**The density of states near the Fermi level and mean nearest-neighbour distance of crystals that contain nitrogen**

In this example, VASP and LAK were used to calculate the density of states near the Fermi level and mean nearest-neighbour distance for 16 crystals that contain nitrogen, and the results are collected in the table below.

| crystal | DOS within 0.2 eV of the Fermi level (states/eV per atom) | mean nearest-neighbour distance (Å) |
|---|---|---|
| TiAl3N4 (P-43m) | 0.54 | 1.921 |
| Cr3GaN (Pm-3m) | 0.90 | 2.081 |
| Ti2CdN2 (P4mm) | 0.52 | 2.084 |
| HfTi4N5 (I4/m) | 0.45 | 2.134 |
| Ta2N (P-31m) | 0.30 | 2.168 |
| TiMo3N4 (P-3m1) | 0.42 | 2.175 |
| W4MoN5 (P-6m2) | 0.53 | 2.186 |
| Ta4CN3 (Cmmm) | 0.31 | 2.187 |
| ZrTiN2 (P-6m2) | 0.30 | 2.214 |
| ZrTiN2 (R-3m) | 0.38 | 2.218 |
| HfMoN2 (P-6m2) | 0.21 | 2.221 |
| ZrTiCN (R3m) | 0.30 | 2.229 |
| Nb2CN (P4/mmm) | 0.44 | 2.240 |
| ZrHf4C4N (R3m) | 0.14 | 2.300 |
| Hf4BN3 (Pm-3m) | 0.25 | 2.308 |
| Ga4Sb3N (P-43m) | 0.36 | 2.339 |

A quick scan shows that the density of states near the Fermi level ranges from 0.14 states/eV per atom for ZrHf4C4N up to 0.90 states/eV per atom for Cr3GaN. Next, compare density of states near the Fermi level and mean nearest-neighbour distance. In this table, a higher density of states near the Fermi level usually goes along with a smaller mean nearest-neighbour distance. Exceptions do occur, such as Nb2CN compared with Ta2N. With 0.44 states/eV per atom against 0.30 states/eV per atom, Nb2CN has the higher density of states near the Fermi level, but its mean nearest-neighbour distance (2.240 Å) is larger than that of Ta2N (2.168 Å). Splitting the table into two groups helps. Those that contain hafnium, 4 crystals in all, average 0.26 states/eV per atom in density of states near the Fermi level, compared with 0.44 states/eV per atom for the rest.